## Lattice parameter c, net spin moment per atom and band gap on the k-point mesh for a set of crystals of space group Pmc2_1 that contain germanium

Calculated lattice parameter c, net spin moment per atom and band gap on the k-point mesh are given for 8 crystals of space group Pmc2_1 that contain germanium, using PBE+U as implemented in VASP. Zero stands for any gap under 0.1 eV. Mean atomic mass is derived from composition, not from the calculations.

| crystal | c (Å) | mean atomic mass (u) | net moment per atom (μB) | gap on the k-point mesh (eV) |
|---|---|---|---|---|
| Eu2Zn3Ge | 7.60 | 95.4 | 2.4 | 0.0 |
| EuGe2SnP3 | 10.25 | 72.7 | 1.0 | 0.0 |
| Eu2IrRuGe2 | 7.57 | 123.7 | 2.4 | 0.0 |
| Eu2RhRuGe2 | 7.59 | 108.9 | 2.4 | 0.0 |
| Cd3FeGe2O8 | 11.13 | 47.6 | 0.3 | 0.8 |
| Eu4SiGeS8 | 8.75 | 68.9 | 2.0 | 1.8 |
| MnNi3Ge2O8 | 10.53 | 36.0 | 0.0 | 1.8 |
| CoNi3Ge2O8 | 10.36 | 36.3 | 0.0 | 2.1 |

Crystals with a larger lattice parameter c tend to have a lower mean atomic mass. Compared with Eu4SiGeS8, EuGe2SnP3 has a larger lattice parameter c (10.25 Å versus 8.75 Å) and yet a higher mean atomic mass (72.7 u versus 68.9 u).